Maximum zone-centre phonon frequency without LO shift, lattice parameter c and formation energy in crystals of space group R32 that contain oxygen, calculated values

Below are 11 crystals of space group R32 that contain oxygen. The columns give their maximum zone-centre phonon frequency without LO shift, lattice parameter c and formation energy. These values come from SevenNet-l3i5+D3(BJ) calculations in SevenNet.

| crystal | max. phonon at Γ, no LO shift (cm⁻¹) | c (Å) | formation energy (eV/atom) |
|---|---|---|---|
| LaLuAl2O6 | 745.5 | 12.832 | −3.40 |
| LaScAl2O6 | 750.7 | 12.840 | −3.30 |
| BaTiAl2O6 | 793.6 | 13.301 | −2.75 |
| BaAl2PbO6 | 727.6 | 13.459 | −2.29 |
| LuYSc2O6 | 687.2 | 13.573 | −3.54 |
| ScAlO3 | 684.9 | 13.591 | −3.28 |
| LaYSc2O6 | 682.1 | 13.742 | −3.57 |
| YAlO3 | 704.2 | 13.763 | −3.17 |
| YGaO3 | 623.4 | 14.305 | −2.64 |
| Lu2YTiO6 | 611.3 | 14.337 | −3.27 |
| YInO3 | 576.3 | 15.003 | −2.59 |

- Of all crystals here, BaTiAl2O6 has the highest maximum zone-centre phonon frequency without LO shift. Its value is 793.6 cm⁻¹. The lowest maximum zone-centre phonon frequency without LO shift is that of YInO3, at 576.3 cm⁻¹.
- Crystals with a larger lattice parameter c mostly have a lower maximum zone-centre phonon frequency without LO shift. This is a tendency, not a strict rule.
- Compare BaTiAl2O6 with LaLuAl2O6. The lattice parameter c is larger for BaTiAl2O6, at 13.301 Å against 12.832 Å. The maximum zone-centre phonon frequency without LO shift of BaTiAl2O6, 793.6 cm⁻¹, is nevertheless higher than that of LaLuAl2O6, 745.5 cm⁻¹.
- Another exception follows from YAlO3 and ScAlO3. For YAlO3, the lattice parameter c is 13.763 Å. For ScAlO3, it is 13.591 Å. So YAlO3 has the larger lattice parameter c. The maximum zone-centre phonon frequency without LO shift of YAlO3, however, is higher: 704.2 cm⁻¹ against 684.9 cm⁻¹.
- Split the table by whether the crystals contain aluminium. The 6 that do have a mean maximum zone-centre phonon frequency without LO shift of 734.4 cm⁻¹. The rest have 636.1 cm⁻¹.